Calculated volume per atom and density of crystals of space group R3m

We calculate volume per atom and density for 10 crystals of space group R3m with PBEsol, using ABINIT 10.8.3, and list them below. The atomic mass column needs no calculation. Each value derives from the formula.

```
crystal      mean atomic mass (u)  volume per atom (Å³)  density (g/cm³)
NaHO                           13                  9.98             2.22
MgSe                           52                 26.20             3.27
Al5Sb2P3                       47                 23.73             3.30
AlGaAsP                        51                 21.52             3.91
Al3InAs4                       62                 24.10             4.27
AlInAsP                        62                 24.10             4.27
NbSiC2                         36                 12.14             4.96
AlIn3Sb3As                    101                 31.46             5.35
CdSnSeS                        86                 23.05             6.16
GeSb2Te2Se2                   104                 26.41             6.55
```

As a rule, where the mean atomic mass is higher, the volume per atom is larger too. Not every pair follows the rule. The mean atomic mass of CdSnSeS is higher than that of MgSe, 86 u against 52 u, yet its volume per atom, 23.05 Å³, is smaller than that of MgSe, 26.20 Å³.